Computed Grüneisen parameter and density for crystals of three elements

This table contains Grüneisen parameter and density of 6 crystals of three elements, computed at the PBEsol level with VASP 6.6.1.

| crystal | Grüneisen parameter at 300 K | density (g/cm³) |
|---|---|---|
| Al2PN (P3m1) | 0.762 | 2.75 |
| KSnP (P6_3mc) | 1.079 | 3.62 |
| Nb2As3P (Cm) | 1.270 | 7.14 |
| GaHO2 (Pmn2_1) | 1.306 | 5.44 |
| TaCo2Ru (P4/mmm) | 2.017 | 13.26 |
| LaSnPb2 (P4/mmm) | 2.032 | 9.88 |

Crystals with a larger Grüneisen parameter mostly have a higher density as well. An exception is seen for GaHO2 and Nb2As3P: GaHO2 has the larger Grüneisen parameter of the two (1.306 against 1.270), yet its density is lower (5.44 g/cm³ against 7.14 g/cm³). The density is highest for TaCo2Ru and lowest for Al2PN, with values of 13.26 g/cm³ and 2.75 g/cm³ respectively.